Results for films that contain indium: surface energy and mean nearest-neighbour distance

Below are 15 films that contain indium. Their surface energy and mean nearest-neighbour distance come from PET-OMat-S+D3(BJ) calculations run in UPET 0.3.1.

| crystal | crystal structure | film | surface energy (J/m²) | mean nearest-neighbour distance (Å) |
|---|---|---|---|---|
| ScAlIn2N4(010) | Cm | 8.6 Å | 1.70 | 1.98 |
| GaInN2(010) | Pmc2_1 | 17.5 Å | 1.73 | 2.00 |
| Sc4InN5(110) | I4/mmm | 9.1 Å | 1.52 | 2.20 |
| In2PN(100) | Pmn2_1 | 7.6 Å | 0.94 | 2.23 |
| Al3In2AsP4(11-20) | R3m | 6.0 Å | 0.96 | 2.39 |
| AlInP2(010) | Pmc2_1 | 13.8 Å | 0.84 | 2.41 |
| AlInAsP(010) | Pm | 18.4 Å | 0.82 | 2.44 |
| AlIn3P4(11-20) | P3m1 | 4.1 Å | 0.70 | 2.44 |
| Al2In3SbP4(010) | Cm | 8.2 Å | 0.78 | 2.46 |
| In3BiS6(010) | P2_1/m | 3.9 Å | 0.42 | 2.47 |
| AlIn4As5(100) | I-4m2 | 8.5 Å | 0.70 | 2.59 |
| Ga2In3Sb2As3(11-20) | R3m | 6.6 Å | 0.62 | 2.60 |
| In3SbP2(11-20) | P3m1 | 6.6 Å | 0.65 | 2.60 |
| GaIn2Sb3(100) | I-4m2 | 6.8 Å | 0.58 | 2.77 |
| InSb(110) | zinc blende | 9.4 Å | 0.53 | 2.84 |

- The surface energy ranges from 0.42 J/m² for In3BiS6(010) up to 1.73 J/m² for GaInN2(010).
- On the whole, the mean nearest-neighbour distance falls as the surface energy rises: where the surface energy is higher, the mean nearest-neighbour distance tends to be smaller.
- One case against the tendency: Ga2In3Sb2As3(11-20) has a surface energy of 0.62 J/m² and In3BiS6(010) one of 0.42 J/m², but the mean nearest-neighbour distance of Ga2In3Sb2As3(11-20) (2.60 Å) is larger than that of In3BiS6(010) (2.47 Å).
- The mean surface energy is 1.47 J/m² for the 4 crystals that contain nitrogen and 0.69 J/m² for those that do not.